Here are 6 films with (110) faces, each with its ionisation energy, electron affinity and minimum direct gap as calculated by revPBE+D3(BJ). The calculations were run in CP2K 2026.2. These calculations start from structures that had already been relaxed, using PBE rather than the method applied here.

| crystal | crystal structure | film | ionisation energy (eV) | electron affinity (eV) | minimum direct gap (eV) |
|---|---|---|---|---|---|
| Na2Te(110) | antifluorite | 15.5 Å | 4.6 | 2.41 | 2.22 |
| KNaGeF6(110) | F-43m | 11.7 Å | 8.2 | 2.94 | 5.26 |
| Sr3Ca6BiAs2P3(110) | – | 9 Å, As at the surface | 3.3 | 3.10 | 0.46 |
| SrCa2BiP(110) | – | 9 Å, Bi at the surface | 3.5 | 3.28 | 0.73 |
| InAs(110) | zinc blende | 4.4 Å | 5.1 | 3.52 | 1.64 |
| SnSiO4(110) | I4_1/amd | 9.3 Å | 7.9 | 6.23 | 1.67 |

Crystals with a higher ionisation energy tend to have a larger minimum direct gap as well. Compare InAs(110) and Na2Te(110): the ionisation energy is higher for InAs(110) (5.1 eV, against 4.6 eV), while the minimum direct gap is smaller (1.64 eV, against 2.22 eV). Of all the crystals in the table, KNaGeF6(110) has the highest ionisation energy, at 8.2 eV, and Sr3Ca6BiAs2P3(110) has the lowest, at 3.3 eV.